### Table of elastic constant C33, density, elastic constant C11 and elastic constant C44 for a set of crystals of space group P-6m2 that contain tin

This report covers 10 crystals of space group P-6m2 that contain tin. Their elastic constant C33, density, elastic constant C11 and elastic constant C44 were obtained from SevenNet-l3i5 calculations carried out in SevenNet and are given in the following table.

```
crystal    C33 (GPa)  density (g/cm³)  C11 (GPa)  C44 (GPa)
Sc2CdSnO6     115.43             5.09      209.5      46.81
Na2SnPbO4     133.78             5.52       83.7      31.56
In2CdSnO6     113.09             6.48      181.0      39.92
ZnCr4SnC2     237.58             7.19      249.2      39.06
Cu5Sn3        129.91             8.19      132.2       0.07
GaFe6Sn       216.23             8.30      189.8      40.76
Ni4SiSn       296.58             8.54      228.4      14.65
Cu2AuSn       138.95            10.12       86.2      20.86
Ni2AuSn       188.25            10.64      166.1      48.53
GaRu6Sn       350.84            11.12      259.4      10.97
```

A higher density is, for the most part, accompanied by a higher elastic constant C33. The comparison of Cu2AuSn with ZnCr4SnC2 runs against this tendency. Although the density of Cu2AuSn is higher, at 10.12 g/cm³ compared with 7.19 g/cm³, its elastic constant C33 of 138.95 GPa is lower than the 237.58 GPa of ZnCr4SnC2. Taking separately the 3 crystals that contain oxygen, one obtains a mean density of 5.70 g/cm³. The other crystals give a mean of 9.16 g/cm³. The density ranges from 5.09 g/cm³ for Sc2CdSnO6 to 11.12 g/cm³ for GaRu6Sn.